### Calculated density of states near the Fermi level, lattice parameter a, density and formation energy of crystals of space group Pmm2 that contain carbon

The table below lists the density of states near the Fermi level, lattice parameter a, density and formation energy of 6 crystals of space group Pmm2 that contain carbon, calculated with SCAN in VASP 6.6.1.

| crystal | DOS within 0.2 eV of the Fermi level (states/eV per atom) | a (Å) | density (g/cm³) | formation energy (eV/atom) |
|---|---|---|---|---|
| NbMoCN | 0.1 | 2.947 | 8.334 | -0.6285 |
| Si3Ge2SnC2 | 0.2 | 3.133 | 4.655 | 0.3001 |
| W2SiC | 0.4 | 2.830 | 13.101 | 0.2085 |
| TaNbCN | 0.5 | 2.997 | 11.156 | -0.7560 |
| Ta2SiC | 0.5 | 2.885 | 11.736 | -0.1311 |
| TaNbC2 | 0.8 | 2.857 | 10.806 | -0.2048 |

Start with the extremes: the lattice parameter a is largest for Si3Ge2SnC2, at 3.133 Å, and smallest for W2SiC, at 2.830 Å. As a rule, the larger the lattice parameter a, the lower the density, though not without exceptions. An exception is TaNbCN: its lattice parameter a is larger than that of NbMoCN (2.997 Å against 2.947 Å), yet its density is higher (11.156 g/cm³ against 8.334 g/cm³).